We calculated the minimum direct gap, density and volume per atom of 10 crystals that contain nitrogen with PBE+D3(BJ), using CP2K. The values are collected below. Only the mean atomic mass is not a calculated value. It is derived from the formula.

| crystal | mean atomic mass (u) | minimum direct gap (eV) | density (g/cm³) | volume per atom (Å³) |
|---|---|---|---|---|
| AlBN2 (P-4m2) | 16.45 | 3.14 | 3.416 | 8.00 |
| GaN (NiAs type) | 41.87 | 1.40 | 7.044 | 9.87 |
| MgSiN2 (I-42d) | 20.10 | 3.88 | 3.138 | 10.64 |
| GaAl3N4 (P-43m) | 25.84 | 3.47 | 4.013 | 10.69 |
| AlGa2N3 (P3m1) | 34.74 | 2.23 | 5.126 | 11.25 |
| Ge3N4 (P6_3/m) | 39.13 | 1.97 | 5.140 | 12.64 |
| GaInN2 (P-4m2) | 53.14 | 0.22 | 6.440 | 13.70 |
| AlB5P3N3 (C2) | 18.00 | 1.86 | 2.062 | 14.50 |
| LuAgNF (R3m) | 78.96 | 0.97 | 8.649 | 15.16 |
| CaSnNCl (R3m) | 52.06 | 1.77 | 4.200 | 20.58 |

Across the table the minimum direct gap ranges from 0.22 eV for GaInN2 to 3.88 eV for MgSiN2. The mean atomic mass and the minimum direct gap tend to move in opposite directions: where the mean atomic mass is higher, the minimum direct gap is usually smaller. Compare MgSiN2 and AlBN2: the mean atomic mass of MgSiN2 is higher (20.10 u against 16.45 u), while its minimum direct gap of 3.88 eV is larger than the 3.14 eV of AlBN2. The 4 crystals that contain aluminium have a mean minimum direct gap of 2.68 eV, the others one of 1.70 eV.